Computed distance to the site's neighbours, density of states near the Fermi level and change in volume per atom for point defects in crystals that contain calcium

Here are distance to the site's neighbours, density of states near the Fermi level and change in volume per atom of 11 point defects in crystals that contain calcium. Every number comes from a PBEsol calculation in VASP.

<table>
<tr><th>crystal</th><th>crystal structure</th><th>defect</th><th>mean distance to neighbours (Å)</th><th>DOS within 0.4 eV of the Fermi level (states/eV per atom)</th><th>change in volume (%)</th></tr>
<tr><td>CaIn2Si2</td><td>Cmm2</td><td>As-doped, cell of 30 atoms</td><td>2.781</td><td>0.205</td><td>0.97</td></tr>
<tr><td>CaIn2</td><td>P6_3/mmc</td><td>4.17% Ag</td><td>3.149</td><td>0.237</td><td>-0.51</td></tr>
<tr><td>CaSi2</td><td>R-3m</td><td>Y-doped, cell of 36 atoms</td><td>3.025</td><td>0.309</td><td>-0.69</td></tr>
<tr><td>Ca3Cu2Cl2O4</td><td>I4/mmm</td><td>25% P</td><td>2.218</td><td>0.326</td><td>16.79</td></tr>
<tr><td>CaCu5</td><td>P6/mmm</td><td>Zr-doped, cell of 36 atoms</td><td>3.041</td><td>0.442</td><td>-1.32</td></tr>
<tr><td>CaSi</td><td>Cmcm</td><td>Sc-doped, cell of 32 atoms</td><td>3.374</td><td>0.462</td><td>-1.76</td></tr>
<tr><td>CaMg3</td><td>Fm-3m</td><td>Zn-doped, cell of 32 atoms</td><td>3.103</td><td>0.520</td><td>-1.70</td></tr>
<tr><td>CaGa</td><td>Cmcm</td><td>25% Sn</td><td>2.747</td><td>0.558</td><td>7.48</td></tr>
<tr><td>CaPt5</td><td>P6/mmm</td><td>Zr-doped, cell of 36 atoms</td><td>3.321</td><td>0.672</td><td>-0.40</td></tr>
<tr><td>CaLaCd2</td><td>Heusler</td><td>12.5% Sc</td><td>3.179</td><td>0.761</td><td>-1.26</td></tr>
<tr><td>CaHfNi10</td><td>P6/mmm</td><td>3.33% Cd</td><td>2.522</td><td>1.069</td><td>2.09</td></tr>
</table>

Of all entries, Sc-doped CaSi has the largest distance to the site's neighbours, at 3.374 Å. Ca3Cu2Cl2O4 with 25% P has the smallest, at 2.218 Å. Sorting by change in volume per atom roughly reverses the order by distance to the site's neighbours, with a larger change in volume per atom usually meaning a smaller distance to the site's neighbours. Zr-doped CaPt5 and Zr-doped CaCu5 do not fit the tendency. The change in volume per atom of Zr-doped CaPt5 is larger (-0.40 % against -1.32 %), while its distance to the site's neighbours is larger (3.321 Å against 3.041 Å).